## Computed minimum direct gap and effective electron mass for crystals that contain carbon

Using GLLB-SC as implemented in GPAW, we computed the minimum direct gap and effective electron mass of 8 crystals that contain carbon. The table below summarizes these values. The calculations start from structures that had already been relaxed with HSE06+D3. No calculation is needed for the mean atomic mass, which follows from the formula of each crystal.

```
crystal,structure,mean atomic mass (u),minimum direct gap (eV),electron mass (mₑ)
MgH6C2,P2_1/c,6.04,6.401,0.51
Se2C,P4_2/mnm,56.65,3.743,1.40
CO2,rutile,14.67,11.623,0.79
Se2C,rutile,56.65,3.741,1.40
HgH6C2,P2_1/c,25.63,6.915,1.36
ZnH6C2,P2_1/c,10.61,7.288,0.92
CS2,P4_2/mnm,25.38,4.777,1.79
CO2,P4_2/mnm,14.67,11.630,0.78
```

There is a broad tendency for the minimum direct gap to be smaller in crystals whose effective electron mass is larger. An exception is CO2 (rutile): its effective electron mass is larger than that of MgH6C2 (0.79 mₑ against 0.51 mₑ), yet its minimum direct gap is larger (11.623 eV against 6.401 eV).